# Calculated volume per atom, band gap and density of crystals that contain gallium

This exercise uses 14 crystals that contain gallium. Their volume per atom, band gap and density come from calculations with AM05 in SIESTA 5.4.2. Note the mean atomic mass column. It is taken from the formula, not from the calculations.

```
crystal             mean atomic mass (u)  volume per atom (Å³)  band gap (eV)  density (g/cm³)
SrGa3Pt (I4mm)                        98                20.242            0.0              8.1
AlGa3SbAs3 (Cm)                       73                24.718            0.4              4.9
AlGa5As6 (P3m1)                       69                23.156            0.6              4.9
Ga4SbAs2P3 (R3m)                      64                23.647            0.0              4.5
GaInP2 (R3m)                          62                23.239            0.7              4.4
AlGa3As3N (Cm)                        59                19.749            0.0              5.0
YGaIn4N6 (P3)                         58                15.326            0.8              6.3
AlGa3SbP3 (R3m)                       56                22.648            0.0              4.1
Ga5AsP4 (Cm)                          55                21.020            1.5              4.3
Sr2GaAgO4 (P4/mmm)                    52                15.342            1.5              5.6
Al2Ga3As2P3 (R3m)                     51                21.606            1.2              3.9
GaInCu2O4 (P-3m1)                     47                12.506            0.4              6.2
Sc2AlGa3N6 (Cm)                       34                12.265            2.4              4.6
GaAlN2 (P-4m2)                        31                10.996            2.9              4.7
```

3 crystals in the table contain antimony. Their mean band gap is 0.1 eV. The other crystals have a mean band gap of 1.1 eV. As a rule, the mean atomic mass is lower in the crystals whose band gap is larger. The rule is not strict. AlGa5As6 has a larger band gap than AlGa3SbP3 (0.6 eV against 0.0 eV). Yet its mean atomic mass is higher: 69 u against 56 u. Compare YGaIn4N6 and GaInCu2O4 as well. The band gap is 0.8 eV for YGaIn4N6 and 0.4 eV for GaInCu2O4. The larger band gap thus belongs to YGaIn4N6. Even so, the mean atomic mass of YGaIn4N6 (58 u) is higher than that of GaInCu2O4 (47 u).